**Calculated Poisson's ratio, mean nearest-neighbour distance, longitudinal speed of sound and Debye temperature for crystals of space group P-43m**

None of the values in this table are measured. The Poisson's ratio, mean nearest-neighbour distance, longitudinal speed of sound and Debye temperature of these 8 crystals of space group P-43m come from PET-OMat-S calculations carried out in UPET.

```
crystal,Poisson's ratio,mean nearest-neighbour distance (Å),longitudinal speed of sound (km/s),elastic Debye temperature (K)
Zn4TeSe3,0.28,2.5218,4.07,253.49
TaSi3Ge4,0.33,2.4619,4.58,272.47
Ga3AlN4,0.24,1.9305,7.78,668.63
MgBe3Te4,0.27,2.5287,4.23,265.60
Ti4CoIr3Sb4,0.33,2.6064,4.90,308.13
Zn3CdS4,0.30,2.3942,4.96,314.76
YSc3Pt4Bi4,0.28,2.8341,3.71,235.94
Hg4SeS3,0.34,2.6175,3.12,170.73
```

Compare longitudinal speed of sound and mean nearest-neighbour distance and you find that the higher the longitudinal speed of sound, the smaller the mean nearest-neighbour distance, in most but not all cases. A counterexample is Ti4CoIr3Sb4, which has a higher longitudinal speed of sound than Zn4TeSe3 (4.90 km/s against 4.07 km/s) and still a mean nearest-neighbour distance that is larger (2.6064 Å against 2.5218 Å). The mean nearest-neighbour distance runs from 1.9305 Å for Ga3AlN4 up to 2.8341 Å for YSc3Pt4Bi4.